Table of minimum direct gaps for crystals that contain gallium

The table below lists the minimum direct gaps of 11 crystals that contain gallium, which we calculate with HSE06@PBE in GPAW 26.7.0. A relaxation with PBEsol provides the crystal structures for these calculations. Unlike the other values, the mean atomic mass follows directly from the formula.

| crystal | structure | mean atomic mass (u) | minimum direct gap (eV) |
|---|---|---|---|
| Al2GaIn2As5 | Imm2 | 72.79 | 1.29 |
| AlGaInN3 | Imm2 | 42.26 | 2.33 |
| Rb3GaO3 | C2/m | 53.45 | 4.26 |
| AlGa5As3P3 | Cm | 57.77 | 1.87 |
| AlGa2Sb2As | P3m1 | 80.81 | 0.83 |
| AlGa7As8 | P3m1 | 69.65 | 1.31 |
| Al5GaAs6 | Pm | 54.51 | 2.08 |
| AlGa2AsP2 | Cm | 50.55 | 2.35 |
| AlGaAg2As2I2 | C2 | 89.51 | 1.38 |
| Ga6SbAsP4 | Cm | 61.58 | 1.53 |
| Ga2HgSe4 | I-4 | 93.70 | 1.79 |

Most crystals that have a higher mean atomic mass show a smaller minimum direct gap. Compare Ga2HgSe4 with Al2GaIn2As5: Ga2HgSe4 has the higher mean atomic mass, 93.70 u against 72.79 u, while its minimum direct gap of 1.79 eV is larger than the 1.29 eV of Al2GaIn2As5.